# Films that contain cadmium: mean nearest-neighbour distance, electron affinity, surface energy and band gap

None of the values below were measured. The mean nearest-neighbour distance, electron affinity, surface energy and band gap of these 12 films that contain cadmium were calculated with HSE06 in the unnamed code.

| crystal | crystal structure | film | mean nearest-neighbour distance (Å) | electron affinity (eV) | surface energy (J/m²) | band gap (eV) |
|---|---|---|---|---|---|---|
| CdCN2(11-20) | R-3m | 15.9 Å | 1.497 | 2.221 | 0.45 | 3.325 |
| Zn4CdTe4Se(100) | Imm2 | 6.4 Å | 2.561 | 3.296 | 0.30 | 2.559 |
| Mg2CdSeS2(010) | Cmc2_1 | 7.1 Å | 2.417 | 3.342 | 0.46 | 3.500 |
| Zn2Cd3Te3S2(11-20) | R3m | 6.4 Å | 2.535 | 3.503 | 0.21 | 2.471 |
| CdSiN2(010) | Pna2_1 | 16.7 Å | 1.847 | 3.514 | 1.83 | 2.682 |
| ZnCd4Te4Se(100) | I-4m2 | 6.7 Å | 2.698 | 3.665 | 0.27 | 2.061 |
| Zn2Cd2SeS3(11-20) | R3m | 8.0 Å | 2.384 | 3.740 | 0.36 | 2.797 |
| Mg2CdSe3(010) | Cc | 19.0 Å | 2.565 | 3.742 | 0.41 | 2.988 |
| Cd3Hg2SeS4(100) | I-4m2 | 6.3 Å | 2.508 | 4.095 | 0.34 | 1.830 |
| CdSiP2(110) | I-42d | 14.0 Å | 2.306 | 4.117 | 0.78 | 1.815 |
| CdSnO3(11-20) | R3c | 8.3 Å | 2.045 | 5.226 | 1.20 | 2.223 |
| CdAg2SiS4(100) | I-42m | 8.3 Å | 2.240 | 5.258 | 0.72 | 1.121 |

Where the band gap is larger, the electron affinity is mostly smaller. Mg2CdSe3(010) and Zn2Cd3Te3S2(11-20) go against this tendency. Mg2CdSe3(010) has the larger band gap (2.988 eV against 2.471 eV), yet its electron affinity is larger than that of Zn2Cd3Te3S2(11-20): 3.742 eV compared with 3.503 eV. Looking at electron affinity alone, CdAg2SiS4(100) leads with 5.258 eV, and CdCN2(11-20) trails with 2.221 eV.